Nitrogen-doped crystals that contain carbon: substitution energy and change in volume per atom

This table gives calculated substitution energy and change in volume per atom for 11 nitrogen-doped crystals that contain carbon. The calculations used PET-MAD-S 1.6 and were run in UPET.

```
crystal    crystal structure                                                              defect  substitution energy (eV)  change in volume (%)
Ti8C5                   R-3m                                           N-doped, cell of 26 atoms                      -2.3                -0.902
Ti4AlInC2              P-6m2                                           N-doped, cell of 32 atoms                      -2.0                -0.725
Zr5Al2C3                R-3m                                           N-doped, cell of 30 atoms                      -2.0                -0.699
V2AlC               P6_3/mmc                                           N-doped, cell of 32 atoms                      -1.3                -0.483
WSi2C3                  P3m1                                           N-doped, cell of 48 atoms                      -1.5                -0.482
MoSi2C3                 P3m1                                           N-doped, cell of 48 atoms                      -1.6                -0.427
TiMoC                   P3m1                                           N-doped, cell of 27 atoms                      -1.2                -0.413
Ti2CO                   R-3m                                           N-doped, cell of 28 atoms                      -1.5                -0.242
SiC                   I4/mmm    N-doped, +2% biaxial strain in the (001) plane, cell of 32 atoms                      -1.5                 0.012
TaC                   I4/mmm  N-doped, −1.6% biaxial strain in the (001) plane, cell of 32 atoms                      -1.0                 0.043
Si2GeC                P6_3mc                                           N-doped, cell of 32 atoms                       0.3                 0.578
```

As a rule, a larger change in volume per atom comes with a higher substitution energy here, with some exceptions. N-doped MoSi2C3 and N-doped V2AlC run the other way. The change in volume per atom of N-doped MoSi2C3, at -0.427 %, is larger than the -0.483 % of N-doped V2AlC, yet the substitution energy of N-doped MoSi2C3 is lower, at -1.6 eV against -1.3 eV. Of all entries, N-doped Si2GeC has the largest change in volume per atom (0.578 %) and N-doped Ti8C5 the smallest change in volume per atom (-0.902 %). The defects are neutral. Their energies are for atoms exchanged with the pure elements.